### Films that contain mercury and their calculated band gap, electron affinity, mean nearest-neighbour distance and surface energy

For 7 films that contain mercury the table gives band gap, electron affinity, mean nearest-neighbour distance and surface energy. The numbers were calculated with PBEsol, run in VASP.

```
crystal            crystal structure   film  band gap (eV)  electron affinity (eV)  mean nearest-neighbour distance (Å)  surface energy (J/m²)
Mg2Cd2HgS5(11-20)                R3m  6.1 Å           1.89                    3.97                                 2.43                    0.5
Mg3HgSe2S2(11-20)               P3m1  6.2 Å           2.09                    3.83                                 2.46                    0.5
AlGaHgO4(11-20)                  R3m  7.8 Å           1.28                    5.46                                 1.87                    0.4
Mg3HgTe2S2(11-20)               P3m1  6.5 Å           2.05                    3.48                                 2.51                    0.3
Mg3HgTe3S(11-20)                P3m1  4.5 Å           2.41                    3.28                                 2.60                    0.3
Zn3Hg2Te5(100)                 I-4m2  8.8 Å           0.93                    4.02                                 2.65                    0.3
HgZnTe2(11-20)                  P3m1  4.4 Å           2.07                    3.37                                 2.60                    0.2
```

The largest band gap belongs to Mg3HgTe3S(11-20), at 2.41 eV, and the smallest band gap to Zn3Hg2Te5(100), at 0.93 eV. On the whole, the crystals with a larger band gap are the ones with a smaller electron affinity. Take Mg3HgSe2S2(11-20) and Mg3HgTe2S2(11-20): the band gap is larger for Mg3HgSe2S2(11-20) (2.09 eV against 2.05 eV), but the electron affinity is larger (3.83 eV against 3.48 eV).